**Record of transverse speed of sound and minimum optical phonon frequency for crystals of space group Cmmm**

Calculated values of transverse speed of sound and minimum optical phonon frequency for 15 crystals of space group Cmmm are given below. All runs used PET-OMat-S in UPET 0.3.1.

| crystal | transverse speed of sound (km/s) | min. optical phonon at Γ (cm⁻¹) |
|---|---|---|
| NbAl6W | 3.91 | 96.32 |
| TaNb3O8 | 3.80 | 33.15 |
| TaAl6W | 3.42 | 76.08 |
| MgAl3 | 3.34 | 91.31 |
| Al3Rh5 | 2.97 | -48.13 |
| Fe2NiPt | 2.84 | 113.35 |
| Co2PtRh | 2.79 | 18.36 |
| MnCr2Ni2Pt3 | 2.67 | 94.43 |
| CoNiPt2 | 2.44 | 43.00 |
| TiNbMo2 | 2.22 | 83.01 |
| NiCu9Pt2 | 2.22 | 61.94 |
| TaMo | 2.16 | 159.91 |
| LiY2MgNi | 2.08 | 58.26 |
| MnPt7 | 1.75 | 71.70 |
| ZnAg3 | 1.54 | 30.60 |

Comparing the transverse speed of sound with the minimum optical phonon frequency gave no clear pattern for this set. Similar transverse speed of sound did not mean similar minimum optical phonon frequency here. For Fe2NiPt and Co2PtRh the transverse speed of sound was 2.84 km/s and 2.79 km/s, while the minimum optical phonon frequency was 113.35 cm⁻¹ and 18.36 cm⁻¹. A negative frequency in the phonon table stood for an imaginary frequency, which meant that the structure was not stable in this form.